### Calculated Fermi velocity and density of states near the Fermi level for crystals of the CdI2 type

Let's look at 9 crystals of the CdI2 type. We use GPAW 26.7.0 with MS2 to calculate their Fermi velocity and density of states near the Fermi level, and the table sums them up. We take the crystal structures as relaxed beforehand with PBE+D3(BJ), and compute everything here on top of them. We work out the mean atomic mass from the formula, so it isn't a result of the calculations.

| crystal | mean atomic mass (u) | mean Fermi velocity (×10⁵ m/s) | DOS within 0.2 eV of the Fermi level (states/eV per atom) |
|---|---|---|---|
| HfTe2 | 144.6 | 5.175 | 0.28 |
| PtSe2 | 117.7 | 4.437 | 0.19 |
| ZrTe2 | 115.5 | 5.381 | 0.31 |
| TaSe2 | 113.0 | 5.749 | 0.47 |
| TiTe2 | 101.0 | 4.899 | 0.41 |
| TaS2 | 81.7 | 5.686 | 0.46 |
| GeSe2 | 76.9 | 2.994 | 0.18 |
| TiSe2 | 68.6 | 3.980 | 0.24 |
| MoS2 | 53.4 | 3.892 | 0.41 |

When the density of states near the Fermi level goes up, the Fermi velocity mostly goes up with it. Compare MoS2 with HfTe2. With 0.41 states/eV per atom against 0.28 states/eV per atom, MoS2 has the higher density of states near the Fermi level, yet its Fermi velocity of 3.892 ×10⁵ m/s comes out lower than the 5.175 ×10⁵ m/s we find for HfTe2. The density of states near the Fermi level decreases all the way along this series, where only one element moves down its group: TiTe2 0.41 states/eV per atom, ZrTe2 0.31 states/eV per atom, HfTe2 0.28 states/eV per atom.